# Crystals that contain cadmium and their calculated maximum atomic spin moment and degree of spin polarisation near the Fermi level

We calculate the maximum atomic spin moment and degree of spin polarisation near the Fermi level of 10 crystals that contain cadmium with PBE, using CP2K, and collect the values in the table below. The calculations start from crystal structures relaxed with PBEsol.

| crystal | max. spin moment of an atom (μB) | degree of spin polarisation (%) |
|---|---|---|
| CaTiCd4Sb4 (P2/m) | 1.83 | 76.5 |
| CdCoAs (P4/nmm) | 0.73 | 10.6 |
| Cd6PtRuC2 (P4/mmm) | 1.00 | 37.6 |
| CdCoO2 (Pmc2_1) | 2.68 | 82.4 |
| MnZnCd2O4 (P3m1) | 4.63 | 57.9 |
| CrCdTe2 (R3m) | 4.32 | 100.0 |
| CdCo (WC type) | 1.65 | 74.6 |
| MnCdBi2 (P4/nmm) | 3.86 | 34.0 |
| CdFePb2O4 (Pmmm) | 3.02 | 59.0 |
| Mn2Cd3Te5 (R-3m) | 4.61 | 35.8 |

In this table, the degree of spin polarisation near the Fermi level does not follow the maximum atomic spin moment in any clear way. The degree of spin polarisation near the Fermi level is highest for CrCdTe2, at 100.0 %, and lowest for CdCoAs, at 10.6 %.